### Formation energy and maximum atomic spin moment of crystals that contain oxygen, a worked exercise

Consider the following 9 crystals that contain oxygen. Their formation energy and maximum atomic spin moment were calculated using VASP at the PBE+U level, and the results are given in the table. The mean atomic mass listed here is fixed by the formula and is not part of the computed data.

```
crystal	structure	formation energy (eV/atom)	mean atomic mass (u)	max. spin moment of an atom (μB)
TlNiSbO4	R-3	-1.44	64.1	1.8
Ba6CoRu2O12	Cm	-2.49	60.8	2.7
CrSnBiO5	C2/m	-1.67	57.5	1.1
VCrTlO4	Pmmn	-2.11	53.0	2.9
V5Bi3O14	Cm	-2.10	50.3	1.5
NbCo2WO8	C2/m	-2.06	43.6	2.9
VTlSi2O6	C2/c	-2.66	40.7	1.9
Mg2Nb2Cr2O9	C2	-2.76	32.2	3.7
TiFeO2F2	C2/c	-2.97	29.0	3.8
```

No crystal in the table exceeds the formation energy of TlNiSbO4, which is -1.44 eV/atom, and none falls below that of TiFeO2F2, which is -2.97 eV/atom. As a general tendency, where the mean atomic mass is higher, the formation energy is higher too. Compare Ba6CoRu2O12 with NbCo2WO8. The mean atomic mass of Ba6CoRu2O12 is higher (60.8 u against 43.6 u), while its formation energy is lower (-2.49 eV/atom against -2.06 eV/atom).